### Ionisation energy, minimum direct gap and electron affinity of films with (010) faces

For 9 films with (010) faces, we worked out the ionisation energy, minimum direct gap and electron affinity. The method was PBEsol+D3(BJ), and the program was GPAW. The table shows the values. The structures used here come from an earlier relaxation with PBEsol.

| crystal | crystal structure | film | ionisation energy (eV) | minimum direct gap (eV) | electron affinity (eV) |
|---|---|---|---|---|---|
| In3SbAsP(010) | Imm2 | 8.7 Å | 4.63 | 0.725 | 3.91 |
| Ga2InAsP2(010) | Imm2 | 8.0 Å | 4.97 | 1.154 | 4.17 |
| AlGa2SbAs2(010) | Imm2 | 4.1 Å | 4.99 | 1.068 | 3.92 |
| Al2GaAsP2(010) | Imm2 | 17.6 Å | 5.33 | 1.477 | 4.46 |
| ZnCd2SeS2(010) | Imm2 | 6.1 Å | 5.57 | 1.675 | 3.89 |
| CsPbBr3(010) | Pnma | 9.1 Å | 5.90 | 3.149 | 2.75 |
| Zn3HgS4(010) | Cm | 9.6 Å | 5.97 | 1.815 | 4.15 |
| SiO2(010) | Cc | 13.1 Å | 6.17 | 1.706 | 4.46 |
| GeTe2O6(010) | P2_1/c | 6.9 Å | 6.53 | 2.697 | 3.89 |

In most cases, a larger minimum direct gap goes with a higher ionisation energy. There may be exceptions. Compare CsPbBr3(010) with SiO2(010). The minimum direct gap is larger for CsPbBr3(010) (3.149 eV) than for SiO2(010) (1.706 eV). But the ionisation energy of CsPbBr3(010) (5.90 eV) is lower than that of SiO2(010) (6.17 eV).